### Computed net spin moments per atom across crystals of space group R-3 that contain oxygen

Below are the net spin moments per atom for 10 crystals of space group R-3 that contain oxygen, calculated with r2SCAN as implemented in VASP 6.6.1. Before these calculations, all structures had been relaxed with PBE+U. The mean atomic mass is included for reference and follows from the formula, not from any calculation.

| crystal | mean atomic mass (u) | net moment per atom (μB) |
|---|---|---|
| CaV2Ni2O8 | 30 | 0.00 |
| MnPtO3 | 60 | 0.00 |
| SrTi2Co2O8 | 33 | 0.00 |
| NiPt3O4 | 88 | 0.18 |
| Ti3CoO7 | 29 | 0.27 |
| La2MnCdO6 | 54 | 0.30 |
| CaCoC2O6 | 22 | 0.30 |
| SrMnB2O6 | 26 | 0.30 |
| CrFeO3 | 31 | 0.40 |
| Mn6WO12 | 37 | 1.26 |

Comparing the net spin moment per atom with the mean atomic mass row by row, no consistent pattern shows up.